### Calculated minimum optical phonon frequency, volume per atom and maximum zone-centre phonon frequency without LO shift of crystals that contain gallium

The table lists the minimum optical phonon frequency, volume per atom and maximum zone-centre phonon frequency without LO shift of 10 crystals that contain gallium, calculated with MACE-MPA-0 in MACE.

```
crystal,min. optical phonon at Γ (cm⁻¹),volume per atom (Å³),"max. phonon at Γ, no LO shift (cm⁻¹)"
SrGa4 (I4/mmm),32.50,21.81,208
NbVGa6 (C2/m),85.23,15.29,212
Li2GaPt (F-43m),131.66,14.04,393
AlGa4N5 (R3m),84.24,11.47,755
Ga2In2Te3Se (Fmm2),-52.91,30.52,201
ScGaBN3 (Cm),-244.07,10.27,797
LaGa5Co (P4/mmm),31.86,18.91,217
Sc2Ga3InN6 (Cm),-111.25,11.53,614
Al3Ga2BN6 (P3m1),78.83,10.24,1031
GaBiO3 (I4/mcm),-177.51,11.98,654
```

The volume per atom broadly decreases as the maximum zone-centre phonon frequency without LO shift increases across the table. One departure from this trend concerns LaGa5Co and NbVGa6. Although the maximum zone-centre phonon frequency without LO shift of LaGa5Co is higher (217 cm⁻¹ versus 212 cm⁻¹), its volume per atom is larger (18.91 Å³ versus 15.29 Å³). Ga2In2Te3Se has the largest volume per atom in the table, at 30.52 Å³, and Al3Ga2BN6 the smallest, at 10.24 Å³. A mean volume per atom of 10.88 Å³ is found for the 4 crystals that contain nitrogen, compared with 18.76 Å³ for all others.

The phonon frequencies listed here follow the usual convention: imaginary frequencies appear as negative values, and their presence means the structure is not stable as given.